Using UPET at the PET-MAD-S 1.6+D3(BJ) level, the Poisson's ratio and mean nearest-neighbour distance were obtained for 14 crystals that contain gallium. They are listed below.

```
crystal,Poisson's ratio,mean nearest-neighbour distance (Å)
Al4GaInN6 (P1),0.26,1.907
Y2AlGa3In2N8 (Pm),0.33,1.998
Al3GaP2N2 (Cmc2_1),0.26,2.030
Sc5GaN6 (C2/m),0.21,2.193
GaAsS4 (I-4),0.23,2.197
Ga2Cu2SeS3 (C2),0.32,2.288
GaIn2As2N (I-4m2),0.30,2.332
GaP (wurtzite),0.24,2.346
AlGa4P5 (R3m),0.25,2.348
Ga2In2Sb2AsP (P1),0.27,2.500
Ga2In2TeSe3 (Pm),0.25,2.534
GaInSb2 (P3m1),0.27,2.690
AlGa3In4Sb8 (I-4m2),0.28,2.701
GaIn5Sb6 (P-4m2),0.29,2.779
```

The mean nearest-neighbour distance does not follow the Poisson's ratio in any evident way in these data. The Poisson's ratio ranges from 0.21 for Sc5GaN6 to 0.33 for Y2AlGa3In2N8.